# Table of density and mean nearest-neighbour distance, crystals of the CsCl type

The table lists the density and mean nearest-neighbour distance of 9 crystals of the CsCl type, calculated with PET-MAD-S 1.6 in UPET 0.3.1. The mean atomic mass is not a calculated result. It follows from the formula.

```
crystal  density (g/cm³)  mean nearest-neighbour distance (Å)  mean atomic mass (u)
AgCl                 6.0                               2.9584                    72
ScAu                10.3                               2.9394                   121
GaPd                10.1                               2.6587                    88
InCl                 4.5                               3.3024                    75
GaPt                14.8                               2.6803                   132
YZn                  5.6                               3.0902                    77
KCl                  2.3                               3.2641                    37
PbS                  8.3                               3.1470                   120
KBa                  2.2                               4.4477                    88
```

A higher density mostly goes with a smaller mean nearest-neighbour distance in this table. ScAu has a higher density than GaPd (10.3 g/cm³ against 10.1 g/cm³). Its mean nearest-neighbour distance is nevertheless larger: 2.9394 Å against 2.6587 Å. GaPd sits at the bottom in mean nearest-neighbour distance with 2.6587 Å. KBa sits at the top with 4.4477 Å.